Computed Debye temperature and elastic constant C13 of crystals of three elements

The table below covers 18 crystals of three elements. Its columns give the Debye temperature and elastic constant C13. None of these values was measured. They come from PET-OMat-S calculations in UPET 0.3.1.

```
crystal	structure	elastic Debye temperature (K)	C13 (GPa)
Ti2CrB2	P4/mbm	835.4	114.98
Si5PbN8	I-4	706.7	165.58
Zr3W2N5	P-6m2	593.5	154.87
AlMo4C3	P6_3/mmc	561.0	146.36
CoNi2Pt	R-3m	402.2	119.49
Co3Pt2Si10	I4/mmm	375.7	123.45
Mn4Fe5Pt	P4/mmm	362.0	159.08
CrNiAs2	P-3m1	354.3	89.86
Ga4SbP3	P6_3mc	352.5	24.46
Hf3Fe8W	P3m1	329.6	80.86
In7AsP6	R3m	279.6	29.94
In2AsP	R-3m	249.6	45.17
In2CoNi2	P3m1	232.9	69.51
Ni2AsI	P-6m2	196.0	58.64
GaAgTe2	I-42d	175.9	33.16
Hg5SeS4	I-4m2	167.0	41.21
Ba2PI	R-3m	165.2	16.47
Mn2HgTe3	I-4m2	151.5	27.57
```

The elastic constant C13 spans a range from 16.47 GPa for Ba2PI to 165.58 GPa for Si5PbN8. Compare the Debye temperature with the elastic constant C13. On the whole, a higher Debye temperature comes with a higher elastic constant C13. Ti2CrB2 and Mn4Fe5Pt break the pattern. Ti2CrB2 has the higher Debye temperature, at 835.4 K against 362.0 K. Its elastic constant C13, 114.98 GPa, is lower than the 159.08 GPa of Mn4Fe5Pt. The mean elastic constant C13 is 29.01 GPa for the 4 crystals that contain phosphorus. It is 98.90 GPa for all the others.